For 11 yttrium-doped crystals, the distance to the site's neighbours, density of states near the Fermi level and change in volume per atom were calculated with PBEsol using the unnamed code and are given below.

| crystal | crystal structure | defect | mean distance to neighbours (Å) | DOS within 0.4 eV of the Fermi level (states/eV per atom) | change in volume (%) |
|---|---|---|---|---|---|
| BaBiO3 | C2/m | Y-doped, cell of 30 atoms | 2.271 | 0.12 | -0.77 |
| ThTc2Si2 | I4/mmm | Y-doped, +1.6% biaxial strain in the (001) plane, cell of 25 atoms | 3.266 | 0.86 | -0.31 |
| PaN | rock salt | Y-doped, cell of 54 atoms | 2.445 | 0.75 | -0.21 |
| SrNb3O6 | R3m | Y-doped, cell of 70 atoms | 2.573 | 0.44 | -0.18 |
| LuS | rock salt | Y-doped, cell of 32 atoms | 2.694 | 0.39 | 0.60 |
| HfN | rock salt | Y-doped, cell of 32 atoms | 2.319 | 0.29 | 1.22 |
| Pt | fcc | Y-doped, cell of 36 atoms | 2.807 | 1.37 | 1.25 |
| HfNbC2 | P4/mmm | Y-doped, cell of 32 atoms | 2.331 | 0.28 | 1.33 |
| ScInCu | P6_3/mmc | Y-doped, cell of 36 atoms | 3.098 | 0.70 | 1.34 |
| NbN | WC type | Y-doped, cell of 36 atoms | 2.318 | 0.26 | 1.39 |
| AuSn | NiAs type | Y-doped, cell of 32 atoms | 3.007 | 0.39 | 2.13 |

As a rule, crystals whose distance to the site's neighbours is larger also have a higher density of states near the Fermi level. One departure is seen for Y-doped AuSn, whose distance to the site's neighbours of 3.007 Å is larger than the 2.445 Å of Y-doped PaN, while its density of states near the Fermi level of 0.39 states/eV per atom is lower than the 0.75 states/eV per atom of Y-doped PaN. Values of density of states near the Fermi level extend from 0.12 states/eV per atom, calculated for Y-doped BaBiO3, up to 1.37 states/eV per atom, calculated for Y-doped Pt.